## Lattice parameters a calculated for crystals of the CsCl type

Using VASP 6.6.1, the lattice parameters a of the 9 crystals of the CsCl type collected in this table were computed with PBE. The column of mean atomic masses is derived from the formulas rather than computed.

```
crystal	mean atomic mass (u)	a (Å)
NiSi	43.4	2.838
WO	99.9	2.884
AlIr	109.6	3.017
TaTe	154.3	3.419
LiSc	25.9	3.488
CaHg	120.3	3.803
SnTe	123.2	3.889
SrHg	144.1	4.021
BaHg	169.0	4.221
```

Across the table, the lattice parameter a ranges from 2.838 Å for NiSi to 4.221 Å for BaHg. Crystals with a higher mean atomic mass tend to have a larger lattice parameter a as well. An exception is WO: its mean atomic mass (99.9 u) is higher than that of LiSc (25.9 u), yet its lattice parameter a, 2.884 Å, is smaller than that of LiSc (3.488 Å). The tendency is also broken by TaTe and CaHg, since TaTe, despite its higher mean atomic mass (154.3 u, compared with 120.3 u for CaHg), has a lattice parameter a of 3.419 Å, which is smaller than the 3.803 Å of CaHg. The 3 crystals that contain mercury have a mean lattice parameter a of 4.015 Å, compared with 3.256 Å for the rest.